## Point defects in crystals that contain arsenic: maximum shift of a host atom and outward shift of the neighbours

The following 9 point defects in crystals that contain arsenic were calculated with PBEsol in VASP, and the table reports their maximum shift of a host atom and outward shift of the neighbours.

| crystal | crystal structure | defect | max. shift of a host atom (Å) | mean outward shift of neighbours (Å) |
|---|---|---|---|---|
| Al6SbAs2P3 | C2 | P-on-As antisite, cell of 36 atoms | 0.1 | -0.07 |
| BaZn2As2 | I4/mmm | As-on-Zn antisite, cell of 25 atoms | 0.1 | 0.07 |
| Sr2CuAsO6 | Fm-3m | Cu vacancy, cell of 39 atoms | 0.1 | 0.10 |
| TaAs2 | C2/m | As vacancy (5-fold site), cell of 35 atoms | 0.1 | 0.03 |
| AlGaIn2As4 | R3m | Al-on-In antisite (site 1 of 2), cell of 32 atoms | 0.1 | -0.12 |
| In3SbAs2 | P3m1 | As-on-Sb antisite, cell of 24 atoms | 0.1 | -0.12 |
| Al6AsP5 | P3m1 | Al vacancy (site 3 of 6), cell of 47 atoms | 0.2 | -0.17 |
| AlGa3As2N2 | Cmm2 | N-on-As antisite, cell of 32 atoms | 0.4 | -0.36 |
| AlInAs2 | P-4m2 | As vacancy, cell of 31 atoms | 0.6 | -0.20 |

The outward shifts of the neighbours range from -0.36 Å for the N-on-As antisite in AlGa3As2N2 to 0.10 Å for the Cu vacancy in Sr2CuAsO6. In general, the maximum shift of a host atom falls as the outward shift of the neighbours rises, though not in every case. A case that does not fit is the comparison of the As vacancy in AlInAs2 (outward shift of the neighbours -0.20 Å, maximum shift of a host atom 0.6 Å) with the N-on-As antisite in AlGa3As2N2 (outward shift of the neighbours -0.36 Å, maximum shift of a host atom 0.4 Å), where the larger outward shift of the neighbours is accompanied by a larger maximum shift of a host atom. For the 5 entries that contain aluminium, the outward shift of the neighbours averages -0.18 Å. The corresponding mean for the other entries is 0.02 Å.